Here I collect 8 crystals that contain sodium and give their formation energy, band gap and density of states near the Fermi level, each calculated with PBE using VASP.

```
crystal    structure  formation energy (eV/atom)  band gap (eV)  DOS within 0.2 eV of the Fermi level (states/eV per atom)
NaLuVO4         I4mm                       -2.60           0.00                                                        0.5
NaScNb2O6     P4/mmm                       -2.46           0.00                                                        0.6
NaScFe2O4     P4/mmm                       -1.82           0.00                                                        0.5
NaZrS2           R3m                       -1.49           0.00                                                        0.4
Na2CrO2         Immm                       -1.42           0.00                                                        0.6
NaAlPt3       P6/mmm                       -0.58           0.00                                                        0.3
Na3Sb           Pmm2                       -0.23           0.00                                                        0.3
NaAlGe        P4/nmm                       -0.20           0.00                                                        0.1
```

- I find the highest formation energy for NaAlGe, -0.20 eV/atom, and the lowest for NaLuVO4, -2.60 eV/atom.
- On the whole, the formation energy is lower where the density of states near the Fermi level is higher, though not in every case.
- The tendency does not hold for Na2CrO2 and NaLuVO4. The density of states near the Fermi level of Na2CrO2 is 0.6 states/eV per atom and that of NaLuVO4 is 0.5 states/eV per atom, but the formation energy of Na2CrO2, -1.42 eV/atom, is higher than the -2.60 eV/atom of NaLuVO4.

These calculations cannot tell us whether every one of these crystals can actually be made. Some are known only on paper.